# Table of bulk modulus, mean nearest-neighbour distance and density for crystals that contain arsenic

The table lists the bulk modulus, mean nearest-neighbour distance and density of 8 crystals that contain arsenic, calculated with PET-OMAD-S in UPET 0.3.1.

| crystal | bulk modulus (GPa) | mean nearest-neighbour distance (Å) | density (g/cm³) |
|---|---|---|---|
| Al3BAs2P2 (P3m1) | 84.5 | 2.249 | 3.255 |
| Al10Sb5As2P3 (Pm) | 61.6 | 2.474 | 3.732 |
| TaAsP (P2/m) | 147.3 | 2.516 | 9.546 |
| Mg6SbAsP2 (C2/m) | 50.1 | 2.606 | 2.877 |
| AlIn3Sb3As (Amm2) | 44.3 | 2.687 | 5.354 |
| K3Cu3As2 (R-3m) | 26.6 | 2.737 | 4.016 |
| Li2InAs (P4/mmm) | 40.7 | 2.753 | 4.926 |
| Bi4SbAs3 (R3m) | 42.5 | 2.847 | 8.512 |

A higher bulk modulus mostly goes with a smaller mean nearest-neighbour distance in this table. Bi4SbAs3 goes against this tendency. Its bulk modulus is higher than that of K3Cu3As2 (42.5 GPa against 26.6 GPa), yet its mean nearest-neighbour distance, 2.847 Å, is larger than the 2.737 Å of K3Cu3As2. The 4 crystals that contain phosphorus have a mean bulk modulus of 85.9 GPa. For the others, the mean is 38.5 GPa.